The table below lists the density, mean nearest-neighbour distance, band gap and formation energy of 13 crystals that contain strontium, calculated with PBE in Quantum ESPRESSO.

| crystal | structure | density (g/cm³) | mean nearest-neighbour distance (Å) | band gap (eV) | formation energy (eV/atom) |
|---|---|---|---|---|---|
| SrGeTeS6 | P312 | 3.455 | 2.4852 | 0.000 | −0.35 |
| SrCa2F6 | Immm | 3.500 | 2.4042 | 6.966 | −3.92 |
| BaSrAl7Ge | P4mm | 3.533 | 2.8207 | 0.000 | −0.26 |
| Sr2ZrTiO6 | I4/m | 5.175 | 2.1225 | 2.638 | −3.21 |
| Sr2Co2O5 | P4/mmm | 5.509 | 2.0206 | 0.000 | −1.80 |
| BaSrZrTiO6 | F-43m | 5.599 | 2.1765 | 2.417 | −3.17 |
| BaSrZn2N2F2 | P4mm | 5.606 | 2.3218 | 1.297 | −1.48 |
| Sr2ZrSnO6 | P4/mbm | 5.729 | 2.1906 | 2.706 | −2.75 |
| Sr2TiPbO6 | Fm-3m | 6.327 | 2.1658 | 1.708 | −2.36 |
| Ba2SrSn4PbO12 | I4/mmm | 7.228 | 2.2350 | 0.706 | −1.92 |
| SrZrHfPbO6 | F-43m | 7.589 | 2.2511 | 3.009 | −2.89 |
| SrRu2PbO6 | I-42m | 7.869 | 2.1202 | 0.000 | −1.36 |
| Sr2InCdBi4 | I-4m2 | 8.006 | 3.3278 | 0.000 | −0.45 |

There is a general tendency for the band gap to fall as the formation energy rises: a higher formation energy mostly goes with a smaller band gap. Compare Sr2ZrSnO6 with BaSrZrTiO6: Sr2ZrSnO6 has the higher formation energy (−2.75 eV/atom against −3.17 eV/atom) but the larger band gap (2.706 eV against 2.417 eV). The same is true of SrZrHfPbO6 and Sr2ZrTiO6. With a formation energy of −2.89 eV/atom, SrZrHfPbO6 sits above Sr2ZrTiO6 at −3.21 eV/atom, yet the band gap of SrZrHfPbO6 (3.009 eV) is larger than that of Sr2ZrTiO6 (2.638 eV). Averaged over the 4 crystals that contain zirconium, the formation energy is −3.00 eV/atom. The remaining crystals average −1.54 eV/atom.

With PBE, calculated volumes tend to be slightly larger than measured ones, so the densities come out slightly low.